# Computed density, formation energy and volume per atom for crystals of space group P-43m

This table holds calculated density, formation energy and volume per atom for 8 crystals of space group P-43m, obtained with PET-OMat-S in UPET. The mean atomic mass followed directly from the chemical formula.

```
crystal,density (g/cm³),formation energy (eV/atom),volume per atom (Å³),mean atomic mass (u)
Ga3InN4,6.176,-0.34,12.772,48
Pr3BePTe4,5.317,-0.94,33.767,108
SiSn7,5.174,0.07,34.465,107
Ga4SbAs3,5.121,-0.26,25.351,78
Mg3Ni3As4,4.872,-0.27,18.700,55
Mg3Cd3As4,4.648,-0.20,25.362,71
MgMn3Te4,4.407,-0.29,32.948,87
Al4P3N,2.514,-0.66,17.737,27
```

A higher mean atomic mass tended to go with a larger volume per atom. One exception was Ga3InN4: its mean atomic mass was higher than that of Al4P3N (48 u against 27 u), yet its volume per atom was smaller (12.772 Å³ against 17.737 Å³).